For 8 crystals of space group P6_3/mmc that contain carbon, the volume per atom and density listed here were obtained from calculations with MACE-MPA-0, carried out in MACE 0.3.16. The mean atomic mass given in the table is determined by the composition alone and does not derive from the calculations.

```
crystal  volume per atom (Å³)  density (g/cm³)  mean atomic mass (u)
Li2GeC                  12.34              3.3                    25
Nb2AsC                  14.61              7.7                    68
Zr2AlC                  17.26              5.3                    55
Zr2SnC                  17.94              7.2                    78
Zr2CS                   15.51              6.1                    57
V2GeC                   11.73              6.6                    47
Nb2PC                   13.72              6.9                    57
Nb2SbC                  16.11              8.2                    80
```

At the upper end of the range in density stands Nb2SbC, with 8.2 g/cm³. At the lower end stands Li2GeC, with 3.3 g/cm³. A tendency is apparent: the density is mostly higher in those crystals where the mean atomic mass is higher. Compare Zr2AlC and V2GeC: the mean atomic mass is higher for Zr2AlC (55 u against 47 u), whereas the density of Zr2AlC is lower (5.3 g/cm³ against 6.6 g/cm³). This does not follow the tendency. The lower density of Zr2AlC compared with V2GeC follows from its volume per atom. At 17.26 Å³ against 11.73 Å³, this outweighs the heavier atoms of Zr2AlC. The density increases at every step of the series Nb2PC 6.9 g/cm³, Nb2AsC 7.7 g/cm³, Nb2SbC 8.2 g/cm³, in which a single element is replaced by the next one down its group.